Density, formation energy and mean nearest-neighbour distance of crystals that contain indium

Below are density, formation energy and mean nearest-neighbour distance of 17 crystals that contain indium. All values come from PBEsol calculations in SIESTA.

| crystal | structure | density (g/cm³) | formation energy (eV/atom) | mean nearest-neighbour distance (Å) |
|---|---|---|---|---|
| Sr5AlIn4 | P4/mmm | 4.798 | −0.467 | 3.453 |
| GaIn3P4 | Pmmm | 5.520 | 0.169 | 2.719 |
| InTlSeS | P4/mmm | 7.274 | −0.401 | 2.899 |
| InCo2P | P2_1 | 8.029 | −0.165 | 2.237 |
| Al3InSe4 | Pm-3m | 4.887 | −0.435 | 2.791 |
| CrInF4 | P-43m | 3.307 | −2.021 | 1.935 |
| Al2GaInP4 | Pm | 3.461 | −0.420 | 2.387 |
| GaInS2 | P4/mmm | 5.115 | −0.497 | 2.711 |
| In8CuAu | C222 | 8.250 | −0.034 | 2.757 |
| AlGaInSb3 | Cm | 5.152 | −0.103 | 2.688 |
| In2CoAu | Cmmm | 10.226 | 0.047 | 2.720 |
| LiInO2 | Cmmm | 4.745 | −1.719 | 1.998 |
| AlGa2InP4 | Pm | 3.852 | −0.365 | 2.394 |
| InCoNi | P6_3/mmc | 9.497 | 0.224 | 2.501 |
| InCuO2 | R-3m | 6.288 | −1.148 | 1.923 |
| InF3 | R-3c | 4.984 | −2.530 | 2.103 |
| InCo4Ge3 | R3 | 9.113 | −0.099 | 2.390 |

In most cases, the density increases as the formation energy does. The trend does not hold for AlGa2InP4 and InCuO2. With −0.365 eV/atom against −1.148 eV/atom, the formation energy of AlGa2InP4 is higher, while its density, 3.852 g/cm³ against 6.288 g/cm³, is lower. Likewise, Al2GaInP4 combines a higher formation energy than InF3 (−0.420 eV/atom versus −2.530 eV/atom) with a lower density (3.461 g/cm³ versus 4.984 g/cm³). The highest density is found for In2CoAu and the lowest density for CrInF4, at 10.226 g/cm³ and 3.307 g/cm³. The 4 crystals that contain cobalt have a mean density of 9.216 g/cm³, the others one of 5.203 g/cm³.

Calculations of this kind do not show whether all of these crystals can be made, and some exist only on paper.